## Defect formation energy, outward shift of the neighbours and maximum shift of a host atom for a set of gallium vacancies

The table lists defect formation energy, outward shift of the neighbours and maximum shift of a host atom for 13 gallium vacancies. All values were obtained from PBE calculations in VASP.

| crystal | crystal structure | defect | defect formation energy (eV) | mean outward shift of neighbours (Å) | max. shift of a host atom (Å) |
|---|---|---|---|---|---|
| Ga5InN6 | P3m1 | Ga vacancy (site 2 of 5), cell of 35 atoms | 6.99 | 0.2 | 0.3 |
| AlGa2N3 | P3m1 | Ga vacancy (site 1 of 2), cell of 23 atoms | 6.92 | 0.2 | 0.2 |
| ScGaN2 | Pmmn | Ga vacancy, cell of 31 atoms | 5.04 | 0.1 | 0.2 |
| Ta6GaPb | Pm-3 | Ga vacancy, cell of 31 atoms | 4.01 | 0.1 | 0.1 |
| Al5Ga2 | R-3m | Ga vacancy, cell of 27 atoms | 0.35 | 0.0 | 0.1 |
| Al2Ga5As5P2 | R3m | Ga vacancy (site 5 of 5), cell of 41 atoms | 3.93 | -0.1 | 0.3 |
| GaInSbAs | P3m1 | Ga vacancy (next to 4 As), cell of 31 atoms | 2.54 | -0.1 | 0.5 |
| GaCuSe2 | I-42d | Ga vacancy, cell of 31 atoms | 2.29 | -0.1 | 0.2 |
| Ga4SbAs3 | R3m | Ga vacancy (site 3 of 4), cell of 31 atoms | 2.65 | -0.2 | 0.3 |
| AlGa4As5 | R3m | Ga vacancy (site 1 of 4), cell of 29 atoms | 3.23 | -0.2 | 0.3 |
| AlGa2Sb3 | P3m1 | Ga vacancy (site 1 of 2), cell of 23 atoms | 1.97 | -0.3 | 0.3 |
| Ga4Sb3P | P-43m | Ga vacancy, cell of 31 atoms | 2.10 | -0.3 | 0.4 |
| GaInSb2 | P-4m2 | Ga vacancy, cell of 31 atoms | 2.17 | -0.3 | 0.3 |

Among all entries, the Ga vacancy in Ga5InN6 has the highest defect formation energy at 6.99 eV, while the Ga vacancy in Al5Ga2 has the lowest at 0.35 eV. Where the outward shift of the neighbours is larger, the defect formation energy is usually higher too. For the Ga vacancy in Al5Ga2 and the Ga vacancy in Ga4SbAs3, the trend is reversed: 0.0 Å against -0.2 Å in outward shift of the neighbours, but 0.35 eV against 2.65 eV in defect formation energy, so the defect formation energy of the Ga vacancy in Al5Ga2 is lower. A mean defect formation energy of 6.32 eV is found for the 3 crystals that contain nitrogen. The remaining crystals average 2.52 eV.

All defects are neutral, and their energies refer to atoms exchanged with the pure elements.